What follows are calculated density and volume per atom for 10 crystals of space group Pm-3m. I did the calculations in Quantum ESPRESSO at the rev-vdW-DF2 level. Unlike the other columns, the mean atomic mass needs no calculation. The formula determines it.

| crystal | density (g/cm³) | volume per atom (Å³) | mean atomic mass (u) |
|---|---|---|---|
| Sb | 6.773 | 29.852 | 121.76 |
| Se | 5.842 | 22.445 | 78.97 |
| Sn | 6.761 | 29.158 | 118.71 |
| Mg4Se3S | 3.856 | 19.712 | 45.77 |
| Bi | 10.020 | 34.633 | 208.98 |
| Mg3CdO4 | 4.836 | 10.702 | 31.17 |
| P | 3.498 | 14.704 | 30.97 |
| Si | 2.842 | 16.408 | 28.09 |
| As | 6.169 | 20.166 | 74.92 |
| In | 6.609 | 28.850 | 114.82 |

Of all the crystals here, Bi has the largest volume per atom, 34.633 Å³, and Mg3CdO4 the smallest volume per atom, 10.702 Å³. I see a general trend: a larger volume per atom usually comes with a higher mean atomic mass. I'd point out Si and Mg3CdO4 as a counterexample. Si has a volume per atom of 16.408 Å³ and Mg3CdO4 one of 10.702 Å³, while their mean atomic masses are 28.09 u and 31.17 u, so the mean atomic mass of Si is lower.